# Density of states near the Fermi level and work function of films with (11-20) faces

The table below lists the density of states near the Fermi level and work function of 11 films with (11-20) faces, all calculated with PBEsol in SIESTA. Before these calculations, all structures were relaxed with r2SCAN.

| crystal | crystal structure | film | DOS within 0.2 eV of the Fermi level (states/eV per atom) | work function (eV) |
|---|---|---|---|---|
| Ni4PdPt2(11-20) | R3m | 5.3 Å | 1.99 | 4.801 |
| Ni2MoSi3(11-20) | R3m | 5.6 Å | 0.80 | 4.414 |
| Al3Ni2(11-20) | P-3m1 | 4.0 Å | 0.70 | 4.388 |
| ScAuSi(11-20) | P-6m2 | 6.3 Å | 0.52 | 4.185 |
| MgReN2(11-20) | P6_3/mmc | 7.2 Å | 0.50 | 3.872 |
| CaSi2(11-20) | R-3m | 3.9 Å | 0.48 | 3.348 |
| BaRu2O6(11-20) | P-31m | 7.9 Å | 0.47 | 4.805 |
| AlCu(11-20) | WC type | 4.1 Å | 0.44 | 4.247 |
| Ba2N(11-20) | R-3m | 11.8 Å | 0.42 | 0.475 |
| ScTaN2(11-20) | P6_3/mmc | 6.1 Å | 0.32 | 2.997 |
| Zr2TaSiC4(11-20) | P3m1 | 8.5 Å | 0.30 | 2.932 |

On the whole, crystals with a larger work function also have a higher density of states near the Fermi level. The tendency is not without exceptions. Compare BaRu2O6(11-20) and Al3Ni2(11-20). Although BaRu2O6(11-20) has the larger work function (4.805 eV, with 4.388 eV for Al3Ni2(11-20)), its density of states near the Fermi level is lower, at 0.47 states/eV per atom against 0.70 states/eV per atom. With a work function of 4.801 eV, Ni4PdPt2(11-20) is very near BaRu2O6(11-20) at 4.805 eV. The density of states near the Fermi level is another matter: 1.99 states/eV per atom against 0.47 states/eV per atom. For work function, the extremes are BaRu2O6(11-20) at 4.805 eV and Ba2N(11-20) at 0.475 eV, the former being the largest and the latter the smallest in the set. Averaged over the 3 crystals that contain nitrogen, the work function is 2.448 eV. For the remainder the average is 4.140 eV.